The table lists the Young's modulus, volume per atom and minimum optical phonon frequency of 10 crystals that contain platinum, all calculated with MACE-MPA-0 in MACE.

| crystal | structure | Young's modulus (GPa) | volume per atom (Å³) | min. optical phonon at Γ (cm⁻¹) |
|---|---|---|---|---|
| CoNi6Pt | Pmm2 | 226 | 11.605 | 112.7 |
| FeCoPt | C2/m | 200 | 13.241 | 82.8 |
| PtIr2RuSi4 | Pm | 231 | 14.545 | 73.1 |
| Co2PtRh | R-3m | 289 | 13.367 | 71.2 |
| VNiPt | Pmmm | 261 | 13.184 | 70.4 |
| NiPt3Si4 | I4mm | 182 | 13.819 | 66.8 |
| PdPt3 | R-3m | 155 | 15.599 | 50.4 |
| HgPt2S3 | P-3m1 | 27 | 20.351 | 50.2 |
| PtIrSiGe | Pmc2_1 | 193 | 15.514 | 45.6 |
| TiPtSn2Se8 | C2/m | 35 | 25.942 | -60.1 |

- Of the crystals in the table, CoNi6Pt has the highest minimum optical phonon frequency, at 112.7 cm⁻¹, while TiPtSn2Se8 has the lowest, at -60.1 cm⁻¹.
- Crystals with a larger volume per atom tend to have a lower minimum optical phonon frequency.
- PtIr2RuSi4 and VNiPt provide a counterexample. The volume per atom of PtIr2RuSi4 is larger (14.545 Å³ against 13.184 Å³), but the minimum optical phonon frequency of PtIr2RuSi4 is higher (73.1 cm⁻¹ against 70.4 cm⁻¹).

When reading the phonon frequencies below, treat each negative number as an imaginary frequency. Its presence means that the structure is not stable in this form.